# Crystals that contain cadmium: elastic constant C44, elastic constant C13, elastic constant C12 and density

The table lists the elastic constant C44, elastic constant C13, elastic constant C12 and density of 10 crystals that contain cadmium, calculated with PBEsol in Quantum ESPRESSO.

| crystal | structure | C44 (GPa) | C13 (GPa) | C12 (GPa) | density (g/cm³) |
|---|---|---|---|---|---|
| Zn2CdTe3 | P3m1 | 17 | 30 | 33.06 | 5.78 |
| InCdSbS | R3m | 16 | 31 | 35.47 | 5.33 |
| Cd2PI | R3m | 3 | 10 | 37.02 | 5.13 |
| Cd3TeS2 | P3m1 | 13 | 37 | 41.31 | 5.27 |
| MgZnCd2S4 | P3m1 | 16 | 44 | 50.95 | 4.04 |
| MgCd2AsP | P3m1 | 22 | 36 | 55.63 | 5.62 |
| Cd2HgF6 | P-3m1 | 37 | 94 | 84.70 | 7.40 |
| CdGeN2 | R3m | 42 | 92 | 91.48 | 6.56 |
| Cd2SiGeN4 | P3m1 | 44 | 87 | 95.58 | 6.23 |
| CdCoO2 | P4/mmm | 38 | 130 | 167.86 | 7.46 |

For most crystals in the table, a higher elastic constant C44 is accompanied by a higher density. An exception to this tendency is Cd2SiGeN4: its elastic constant C44 is higher than that of Cd2HgF6 (44 GPa against 37 GPa), yet its density is lower (6.23 g/cm³ against 7.40 g/cm³). When the table is divided into the 3 crystals that contain sulfur and the rest, mean values of the density of 4.88 g/cm³ and 6.31 g/cm³ are found.